### Crystals that contain niobium compared by elastic constant C13, longitudinal speed of sound and shear modulus

For 14 crystals that contain niobium, the elastic constant C13, longitudinal speed of sound and shear modulus were calculated with SevenNet-l3i5, using SevenNet 0.13.0, and the results are collected in the following table.

<table>
<tr><th>crystal</th><th>structure</th><th>C13 (GPa)</th><th>longitudinal speed of sound (km/s)</th><th>shear modulus (GPa)</th></tr>
<tr><td>Hf2TaNb2C5</td><td>R3m</td><td>184.6</td><td>6.72</td><td>164.88</td></tr>
<tr><td>ZrNbC2</td><td>P4/nmm</td><td>95.7</td><td>8.06</td><td>155.72</td></tr>
<tr><td>HfNbN2</td><td>P-6m2</td><td>144.1</td><td>6.23</td><td>130.72</td></tr>
<tr><td>Li2NbAsO6</td><td>R-3</td><td>108.3</td><td>8.13</td><td>105.41</td></tr>
<tr><td>NbSi7C8</td><td>P3m1</td><td>98.7</td><td>9.61</td><td>101.76</td></tr>
<tr><td>Nb2Co7WMo3</td><td>R3m</td><td>162.9</td><td>5.79</td><td>87.39</td></tr>
<tr><td>Nb8C5</td><td>R-3m</td><td>135.1</td><td>6.33</td><td>85.56</td></tr>
<tr><td>Hf2NbMoN4</td><td>I-4m2</td><td>164.6</td><td>5.82</td><td>68.77</td></tr>
<tr><td>NbCo2Rh</td><td>P4/mmm</td><td>175.4</td><td>5.32</td><td>55.21</td></tr>
<tr><td>TiNbPb2O6</td><td>R3m</td><td>78.2</td><td>4.84</td><td>54.19</td></tr>
<tr><td>TiNbCo6</td><td>P-6m2</td><td>163.0</td><td>5.74</td><td>53.88</td></tr>
<tr><td>TiNbRu2</td><td>P4/mmm</td><td>219.4</td><td>5.63</td><td>43.93</td></tr>
<tr><td>Li2NbAsO6</td><td>R3</td><td>20.5</td><td>5.40</td><td>33.72</td></tr>
<tr><td>Mg4NbInO8</td><td>I-4</td><td>69.6</td><td>5.74</td><td>28.73</td></tr>
</table>

The longitudinal speed of sound and the shear modulus rise together in most cases, though not in every pair of crystals. One departure concerns Mg4NbInO8 and TiNbPb2O6. With a longitudinal speed of sound of 5.74 km/s, Mg4NbInO8 exceeds TiNbPb2O6 (4.84 km/s), while its shear modulus, at 28.73 GPa, is lower than that of TiNbPb2O6, at 54.19 GPa. The comparison of NbSi7C8 with Hf2TaNb2C5 likewise departs from the trend. Here NbSi7C8 exhibits the higher longitudinal speed of sound (9.61 km/s versus 6.72 km/s), yet its shear modulus of 101.76 GPa is lower than the 164.88 GPa found for Hf2TaNb2C5. The shear modulus is highest for Hf2TaNb2C5, at 164.88 GPa, and lowest for Mg4NbInO8, at 28.73 GPa.